Here are 7 point defects in crystals that contain oxygen. We calculated their maximum atomic orbital moment, maximum atomic spin moment and maximum gap near the Fermi level with PBEsol+SOC, using VASP. The structures weren't relaxed with the same method. That was done beforehand with PBEsol.

```
crystal	crystal structure	defect	max. orbital moment of an atom (μB)	max. spin moment of an atom (μB)	max. gap near the Fermi level (eV)
BaNiO3	P6_3mc	Co-doped, cell of 30 atoms	0.401	0.6	0.7
LaNbO4	I4_1/a	25% Ce	0.596	0.9	3.8
Zr2N2O	Immm	25% V, +3% biaxial strain in the (100) plane	0.022	0.9	0.6
La2O3	P-3m1	V-doped, cell of 45 atoms	0.002	1.7	2.7
MgZnO2	I-42d	Mn-doped, +0.75% biaxial strain in the (001) plane, cell of 32 atoms	0.001	4.3	0.8
SrTiO3	I4/mcm	Gd-doped, cell of 40 atoms	0.089	6.5	1.7
Bi2SeO2	I4/mmm	Gd-doped, cell of 25 atoms	0.025	6.7	0.7
```

The maximum gap near the Fermi level doesn't tell you much about the maximum atomic orbital moment here. They aren't related in any clear way. The maximum gap near the Fermi level runs from 0.6 eV for Zr2N2O with 25% V up to 3.8 eV for LaNbO4 with 25% Ce.